**Volume per atom, lattice parameter c and band gap for a set of crystals of space group I4/m that contain oxygen**

The table lists 10 crystals of space group I4/m that contain oxygen with their volume per atom, lattice parameter c and band gap. All values were calculated with LDA in VASP.

| crystal | volume per atom (Å³) | c (Å) | band gap (eV) |
|---|---|---|---|
| TiAlBi2O6 | 11.099 | 7.82 | 0.0 |
| AlRuBi2O6 | 11.101 | 7.78 | 0.0 |
| Sr2HfNbO6 | 12.857 | 8.12 | 0.0 |
| Sr2HfRuO6 | 12.355 | 7.98 | 0.0 |
| Ca2TaSbO6 | 13.150 | 8.25 | 1.4 |
| Ba2CaMoO6 | 14.072 | 8.34 | 2.3 |
| TiSnPb2O6 | 12.424 | 8.01 | 2.3 |
| Ca2TiSnO6 | 11.486 | 7.88 | 3.3 |
| Sr2ZrHfO6 | 13.254 | 8.24 | 3.9 |
| Sr2HfSnO6 | 13.003 | 8.16 | 4.5 |

- In most cases, a crystal with a larger lattice parameter c also has a larger volume per atom. This is a tendency, not a law.
- Among the departures from this tendency is TiAlBi2O6. Its lattice parameter c of 7.82 Å exceeds the 7.78 Å of AlRuBi2O6, whereas its volume per atom (11.099 Å³) is smaller than the 11.101 Å³ found for AlRuBi2O6.
- Ba2CaMoO6 has the largest volume per atom in the table, 14.072 Å³. TiAlBi2O6 has the smallest, 11.099 Å³.
- Group the crystals that contain titanium. There are 3 of them, with a mean volume per atom of 11.670 Å³. The others average 12.827 Å³.

LDA usually gives band gaps that are smaller than the measured values.